Table of lattice parameter a and density for crystals of space group Pn-3m

Using Quantum ESPRESSO 7.5 with WC, we computed the lattice parameter a and density of 6 crystals of space group Pn-3m. The results are listed in the table.

| crystal | a (Å) | density (g/cm³) |
|---|---|---|
| Au2O | 4.6923 | 13.18 |
| Ag2O | 4.7091 | 7.37 |
| Cu2Se | 5.1322 | 5.06 |
| Ag2Se | 5.5974 | 5.58 |
| SiC2N4 | 6.6790 | 1.21 |
| GeC2N4 | 6.8832 | 1.55 |

When the crystals were compared, those with a higher density mostly had a smaller lattice parameter a. Ag2Se and Cu2Se went against this. With 5.58 g/cm³, Ag2Se had a higher density than Cu2Se, which had 5.06 g/cm³. Even so, the lattice parameter a of Ag2Se, 5.5974 Å, was larger than that of Cu2Se, 5.1322 Å. GeC2N4 came out with the largest lattice parameter a, 6.8832 Å, and Au2O with the smallest lattice parameter a, 4.6923 Å.